Calculations with r2SCAN in VASP 6.6.1 gave gap between filled and empty levels and maximum atomic spin moment for 18 point defects in crystals that contain sulfur, as tabulated below.

```
crystal      crystal structure                                            defect  gap between filled and empty levels (eV)  max. spin moment of an atom (μB)
ZnS                     P6_3mc                        Mn-doped, cell of 36 atoms                                     2.337                             4.343
MgBe4Se4S                 Imm2                        Sb-doped, cell of 50 atoms                                     0.919                             0.295
Au2SnS3                     Cc  S-on-Au antisite (site 1 of 2), cell of 36 atoms                                     0.502                             0.193
AgGaS2                   I-42d                                          12.5% Pt                                     0.460                             0.534
HfS2                     I-42d                        Nb-doped, cell of 30 atoms                                     0.430                             0.631
Rb4Ni3Pd3S8                 C2                        Ga-doped, cell of 36 atoms                                     0.401                             0.757
MgZnCd2S4                 P3m1                      Zn vacancy, cell of 31 atoms                                     0.169                             0.360
Li3SbS3                    R-3                        Mg-doped, cell of 28 atoms                                     0.093                             0.154
CdSbS2Br                  C2/m                                          16.7% Se                                     0.000                             0.138
NaCrS2                    R-3m                         I-doped, cell of 28 atoms                                     0.000                             3.288
MgCdS2                    P3m1                      Mg vacancy, cell of 35 atoms                                     0.000                             0.254
ScAgS2                     R3m                        Sb-doped, cell of 28 atoms                                     0.000                             0.198
KBiS2                     R-3m                Bi-on-S antisite, cell of 28 atoms                                     0.000                             0.252
GeSn2Se5S                    –                 Sb-doped, sheet, cell of 27 atoms                                     0.000                             0.100
MoS2                         –                                   7.14% Cl, sheet                                     0.000                             0.319
MnS                      I-4m2                        Bi-doped, cell of 32 atoms                                     0.000                             4.284
TaCr3Ag2S8                R-3m               Cr-on-Ag antisite, cell of 28 atoms                                     0.000                             3.839
CdS                   wurtzite                                          12.5% Ti                                     0.000                             1.520
```

No clear link between maximum atomic spin moment and gap between filled and empty levels appears in these data.